For 10 crystals of space group C2, the table gives the mean nearest-neighbour distance and density, as calculated with PET-OMAD-S in UPET. Mean atomic mass: taken from the formula, not from the calculations. These calculations do not show whether all of these crystals can be made. Some of them exist only on paper.

| crystal | mean nearest-neighbour distance (Å) | density (g/cm³) | mean atomic mass (u) |
|---|---|---|---|
| V2ZnO6 | 1.732 | 3.58 | 29.25 |
| ZrSi3Ge2N8 | 1.771 | 4.68 | 30.91 |
| Ti4Si7Ge | 2.523 | 4.55 | 38.39 |
| ZrHf2Si2SnO12 | 1.762 | 3.72 | 45.28 |
| Sc2Ta2AlGa3Si4 | 2.664 | 6.95 | 66.69 |
| Nb4AsP3 | 2.525 | 7.00 | 67.43 |
| ZnAlInTe2S2 | 2.419 | 4.65 | 75.21 |
| Ga3SbAs2 | 2.485 | 5.43 | 80.13 |
| Sc2GeTe2Se2 | 2.666 | 5.35 | 82.24 |
| Li2In4Bi2Se3S | 2.579 | 5.58 | 96.67 |

The largest mean nearest-neighbour distance belongs to Sc2GeTe2Se2, at 2.666 Å. The smallest belongs to V2ZnO6, at 1.732 Å. Density and mean nearest-neighbour distance mostly rise together: a higher density usually means a larger mean nearest-neighbour distance. An exception: the density of Nb4AsP3 is higher than that of Sc2GeTe2Se2 (7.00 g/cm³ against 5.35 g/cm³), but its mean nearest-neighbour distance is smaller (2.525 Å against 2.666 Å). ZrSi3Ge2N8 and ZnAlInTe2S2: density 4.68 g/cm³ and 4.65 g/cm³, mean nearest-neighbour distance 1.771 Å and 2.419 Å. Almost equal in the one, clearly apart in the other.